Listed below are 9 films that contain silicon with their ionisation energy, band gap and electron affinity. All values were computed with r2SCAN using VASP. Prior to the calculations, each structure was relaxed using LDA.

| crystal | crystal structure | film | ionisation energy (eV) | band gap (eV) | electron affinity (eV) |
|---|---|---|---|---|---|
| Si15Sb2N18(0001) | – | 7 Å, Sb at the surface | 5.428 | 1.802 | 3.626 |
| HfSiO4(010) | Cmmm | 12.9 Å | 7.545 | 2.177 | 5.367 |
| Si3N4(0001) | – | 7 Å, N at the surface | 5.930 | 2.320 | 3.610 |
| SiC(110) | zinc blende | 9.2 Å, H-capped | 5.309 | 2.402 | 2.907 |
| NaAlSi(100) | P4/nmm | 8.1 Å | 3.420 | 0.196 | 3.224 |
| SiO2(001) | P4_12_12 | 10.3 Å | 8.233 | 4.394 | 3.839 |
| SiGeO4(100) | Pmn2_1 | 8.3 Å | 7.145 | 1.914 | 5.231 |
| Si3Ge(100) | C2/m | 18.9 Å, H-capped | 4.760 | 0.972 | 3.789 |
| Si5Se2O8(001) | – | 9 Å, Se at the surface | 6.785 | 2.789 | 3.996 |

HfSiO4(010) shows the largest electron affinity of the set, 5.367 eV, and SiC(110) the smallest, 2.907 eV. A higher ionisation energy generally goes with a larger electron affinity. An exception is Si3N4(0001). With a higher ionisation energy than Si3Ge(100) (5.930 eV and 4.760 eV), it has the smaller electron affinity (3.610 eV and 3.789 eV). Crystals that contain oxygen, 4 in number, show a mean electron affinity of 4.608 eV, while the others show 3.431 eV.